## Crystals that contain ruthenium: calculated density of states near the Fermi level, degree of spin polarisation near the Fermi level and maximum atomic spin moment

The density of states near the Fermi level, degree of spin polarisation near the Fermi level and maximum atomic spin moment given below for 13 crystals that contain ruthenium were obtained from r2SCAN calculations performed with VASP. The mean atomic mass requires no calculation, being determined by the composition of each crystal.

<table>
<tr><th>crystal</th><th>structure</th><th>DOS within 0.2 eV of the Fermi level (states/eV per atom)</th><th>degree of spin polarisation (%)</th><th>mean atomic mass (u)</th><th>max. spin moment of an atom (μB)</th></tr>
<tr><td>Ti2FeRuO6</td><td>Cm</td><td>0.1</td><td>62.45</td><td>34.86</td><td>3.69</td></tr>
<tr><td>TiRuO4</td><td>Cmmm</td><td>0.4</td><td>88.81</td><td>35.49</td><td>1.47</td></tr>
<tr><td>KLaRu2O6</td><td>Imm2</td><td>0.3</td><td>99.21</td><td>47.61</td><td>1.41</td></tr>
<tr><td>FeRuSb2O6</td><td>Cm</td><td>0.2</td><td>99.79</td><td>49.64</td><td>4.05</td></tr>
<tr><td>BaSrRu2O6</td><td>Imm2</td><td>0.2</td><td>83.27</td><td>52.31</td><td>1.41</td></tr>
<tr><td>Ba2NbRuO6</td><td>P4/mmm</td><td>0.2</td><td>72.96</td><td>56.46</td><td>0.87</td></tr>
<tr><td>FeRuBi2O6</td><td>C2/m</td><td>0.3</td><td>88.50</td><td>67.09</td><td>4.00</td></tr>
<tr><td>Co2Ru</td><td>I4/mcm</td><td>0.7</td><td>9.65</td><td>72.98</td><td>1.94</td></tr>
<tr><td>MnRu</td><td>CsCl type</td><td>0.5</td><td>61.07</td><td>78.00</td><td>3.46</td></tr>
<tr><td>CoRu3</td><td>P-6m2</td><td>0.8</td><td>18.46</td><td>90.54</td><td>1.77</td></tr>
<tr><td>CoRu3</td><td>Pmm2</td><td>1.0</td><td>1.43</td><td>90.54</td><td>1.39</td></tr>
<tr><td>CoRu2Sn</td><td>Heusler</td><td>0.8</td><td>59.69</td><td>94.95</td><td>2.39</td></tr>
<tr><td>HfRu3</td><td>Cu3Au type</td><td>1.0</td><td>2.50</td><td>120.42</td><td>0.08</td></tr>
</table>

A mean density of states near the Fermi level of 0.2 states/eV per atom is found for the 7 crystals that contain oxygen, and a mean of 0.8 states/eV per atom for all others. The mean atomic mass and the density of states near the Fermi level are positively correlated in this set, in that a higher mean atomic mass usually goes together with a higher density of states near the Fermi level. A comparison of Ba2NbRuO6 and TiRuO4 runs against this tendency. Ba2NbRuO6 has the higher mean atomic mass of the two (56.46 u against 35.49 u), while its density of states near the Fermi level (0.2 states/eV per atom) is lower than that of TiRuO4 (0.4 states/eV per atom). The same departure from the trend is seen for BaSrRu2O6 and KLaRu2O6: the mean atomic mass is higher for BaSrRu2O6 (52.31 u) than for KLaRu2O6 (47.61 u), but the density of states near the Fermi level of BaSrRu2O6 (0.2 states/eV per atom) is lower than that of KLaRu2O6 (0.3 states/eV per atom).